### Fermi velocity and density of states near the Fermi level of crystals that contain lithium

The table lists 16 crystals that contain lithium together with their Fermi velocity and density of states near the Fermi level, as calculated with PBE in Elk. Before these calculations, we relaxed all structures with PBEsol. The mean atomic mass needs no calculation, since the formula fixes it.

| crystal | structure | mean atomic mass (u) | mean Fermi velocity (×10⁵ m/s) | DOS within 0.2 eV of the Fermi level (states/eV per atom) |
|---|---|---|---|---|
| Li3Al | I4/mmm | 12 | 6.966 | 0.387 |
| LiMg | CsCl type | 16 | 9.232 | 0.412 |
| Li3Zn | I4/mmm | 22 | 8.266 | 0.388 |
| Li3Zn | Fm-3m | 22 | 7.465 | 0.453 |
| LiSc | CsCl type | 26 | 2.476 | 1.426 |
| Li3In | I4/mmm | 34 | 7.395 | 0.376 |
| Li2AlPd | F-43m | 37 | 8.464 | 0.367 |
| Li2AlAg | F-43m | 37 | 10.014 | 0.319 |
| Li2GaPd | F-43m | 48 | 8.563 | 0.362 |
| Li2InRh | F-43m | 58 | 7.617 | 0.354 |
| Li2GaPt | F-43m | 70 | 8.638 | 0.338 |
| LiIn2Pd | Heusler | 86 | 10.576 | 0.258 |
| LiAuSe | P4/mmm | 94 | 6.398 | 0.300 |
| LiHg | CsCl type | 104 | 12.214 | 0.292 |
| LiPb | CsCl type | 107 | 13.996 | 0.341 |
| LiIn2Pt | Heusler | 108 | 10.950 | 0.247 |

None of the other crystals reaches the density of states near the Fermi level of LiSc, which is 1.426 states/eV per atom, and none goes below that of LiIn2Pt, which is 0.247 states/eV per atom. Where the density of states near the Fermi level is higher, the mean atomic mass is usually lower. A case that breaks the pattern is LiSc next to Li3Al. Its density of states near the Fermi level is higher, 1.426 states/eV per atom compared with 0.387 states/eV per atom, and still its mean atomic mass is higher, 26 u compared with 12 u.